**Computed Young's modulus, heat capacity at 300 K and volume per atom, crystals that contain aluminium**

Listed below are 17 crystals that contain aluminium with their Young's modulus, heat capacity at 300 K and volume per atom. All values were calculated with PET-OMAD-S, using UPET 0.3.1.

\begin{tabular}{lrrrr}
\hline
crystal & structure & Young's modulus (GPa) & isobaric heat capacity at 300 K (J/(K·mol of atoms)) & volume per atom (Å³) \\
\hline
AlGaNi2 & Heusler & 117.6 & 23.9 & 11.78 \\
YAl & CsCl type & 90.7 & 23.7 & 22.62 \\
CaAl2 & cubic Laves & 89.4 & 23.5 & 20.90 \\
TaAl3 & P4/mmm & 95.6 & 23.4 & 16.33 \\
AlCuRh2 & P4/mmm & 216.1 & 23.4 & 12.75 \\
AlNiCu & P3m1 & 159.4 & 23.2 & 12.05 \\
AlNi & C2/m & 183.2 & 22.6 & 11.96 \\
Al3NiIrRu & P4mm & 271.2 & 22.5 & 12.77 \\
Al2NiOs & P4/mmm & 278.6 & 22.4 & 12.64 \\
AlAgS2 & I-42d & 51.3 & 22.0 & 20.69 \\
AlCo & CsCl type & 283.0 & 21.7 & 11.24 \\
Al2AsP & P-4m2 & 98.9 & 21.5 & 21.62 \\
AlIn2N3 & P-3m1 & 286.6 & 20.7 & 11.12 \\
Ba2NbAlO6 & Fm-3m & 241.6 & 20.3 & 12.55 \\
GaAlN2 & R-3m & 395.9 & 18.5 & 8.85 \\
NbAlO4 & C2/c & 254.8 & 17.8 & 9.43 \\
HfAlB4 & Pmmm & 351.3 & 16.4 & 9.17 \\
\hline
\end{tabular}

The Young's modulus ranges from 51.3 GPa for AlAgS2 to 395.9 GPa for GaAlN2. As a rule, though with exceptions, a crystal with a larger volume per atom here has a lower Young's modulus. Al3NiIrRu and AlGaNi2 are an exception. The volume per atom of Al3NiIrRu, 12.77 Å³, exceeds that of AlGaNi2, 11.78 Å³, yet the Young's modulus of Al3NiIrRu is higher: 271.2 GPa against 117.6 GPa. Al2NiOs is another exception. It has the larger volume per atom (12.64 Å³ against 11.96 Å³ for AlNi), yet its Young's modulus is higher, at 278.6 GPa against 183.2 GPa.